## Point defects in crystals that contain indium and their outward shift of the neighbours and defect formation energy

The table lists the outward shift of the neighbours and defect formation energy of 9 point defects in crystals that contain indium. We calculate all values with PET-OMat-S in UPET 0.3.1.

```
crystal     crystal structure                                                                         defect  mean outward shift of neighbours (Å)  defect formation energy (eV)
InCuO2                   R-3m                                            In-on-Cu antisite, cell of 28 atoms                                 0.147                         0.245
Sc3InN4                 Pm-3m                                            In-on-Sc antisite, cell of 32 atoms                                 0.053                         4.463
In8As5N3                I-4m2                                     As vacancy (site 1 of 2), cell of 31 atoms                                −0.117                         1.119
AlGa4InN6                P3m1                                      N vacancy (site 4 of 6), cell of 35 atoms                                −0.018                         2.837
ScInN2                   R-3m                                                   In vacancy, cell of 27 atoms                                 0.126                         4.094
In2Pt10AsP               Pmmm                                             P-on-In antisite, cell of 28 atoms                                −0.029                         1.830
InAs                     Imm2  In-on-As antisite, +2.25% biaxial strain in the (110) plane, cell of 32 atoms                                 0.143                         2.163
In2Cu2SeS3                 C2                               Se-on-S antisite (site 2 of 2), cell of 32 atoms                                 0.109                         0.146
GaIn2Sb3                 P3m1                                     In vacancy (site 1 of 2), cell of 23 atoms                                −0.370                         2.041
```

The defect formation energy does not follow the outward shift of the neighbours in any clear way here. The In-on-Sc antisite in Sc3InN4 has the highest defect formation energy in the table (4.463 eV), and the Se-on-S antisite in In2Cu2SeS3 has the lowest defect formation energy (0.146 eV).